# Crystals of space group Pm: Poisson's ratio and mean nearest-neighbour distance

This table covers 11 crystals of space group Pm and gives Poisson's ratio and mean nearest-neighbour distance for each. The values come from SevenNet-l3i5 calculations run in SevenNet.

```
crystal	Poisson's ratio	mean nearest-neighbour distance (Å)
Cu2AgGe	0.42	2.575
Zn2Pb2Se3S	0.36	2.550
Zr4CoPt3Si4	0.35	2.545
PdPt3Ge4	0.41	2.514
Pd3PtGe4	0.40	2.513
ZrV3Si2Ge2	0.34	2.484
Fe2Te3S	0.32	2.386
Ni3IrSi3Ge	0.37	2.335
Ni3RuSi4	0.36	2.320
Zr2Hf4C3N3	0.26	2.276
ZnAl6SnN8	0.27	1.913
```

At the top for Poisson's ratio stands Cu2AgGe, with 0.42. At the bottom stands Zr2Hf4C3N3, with 0.26. Where the Poisson's ratio is higher, the mean nearest-neighbour distance is mostly larger too. Exceptions exist. Take Ni3IrSi3Ge: its Poisson's ratio, 0.37, is higher than that of Zr4CoPt3Si4, 0.35. Yet its mean nearest-neighbour distance, 2.335 Å, is smaller than that of Zr4CoPt3Si4, 2.545 Å. Pd3PtGe4 and Zn2Pb2Se3S are another exception. Pd3PtGe4 has the higher Poisson's ratio, 0.40 against 0.36. Yet its mean nearest-neighbour distance is smaller, 2.513 Å against 2.550 Å.